## Electron affinity, mean nearest-neighbour distance, band gap and surface energy of films that contain cadmium

The values of electron affinity, mean nearest-neighbour distance, band gap and surface energy below were calculated, not measured. They cover 6 films that contain cadmium and were obtained with PBEsol+D3 in SIESTA 5.4.2.

| crystal | crystal structure | film | electron affinity (eV) | mean nearest-neighbour distance (Å) | band gap (eV) | surface energy (J/m²) |
|---|---|---|---|---|---|---|
| Zn2CdO3(100) | Cmc2_1 | 10.1 Å | 5.24 | 1.962 | 1.051 | 1.5 |
| CdO(11-20) | wurtzite | 5.4 Å | 4.90 | 2.141 | 0.920 | 1.2 |
| CdS(11-20) | wurtzite | 6.2 Å | 3.73 | 2.474 | 2.252 | 0.7 |
| CdTe(110) | zinc blende | 9.2 Å | 3.72 | 2.768 | 1.619 | 0.4 |
| HgCdTe2(100) | Pmn2_1 | 4.6 Å | 3.09 | 2.750 | 2.305 | 0.4 |
| CaCdF4(100) | Pmmn | 3.9 Å | 3.04 | 2.226 | 4.245 | 0.8 |

For the band gap, CdO(11-20) marks the low end of the table and CaCdF4(100) the high end. As a tendency, a larger band gap goes with a smaller electron affinity. The tendency does not hold for Zn2CdO3(100) and CdO(11-20). Zn2CdO3(100) has a larger band gap (1.051 eV vs. 0.920 eV). Its electron affinity is nonetheless larger (5.24 eV vs. 4.90 eV).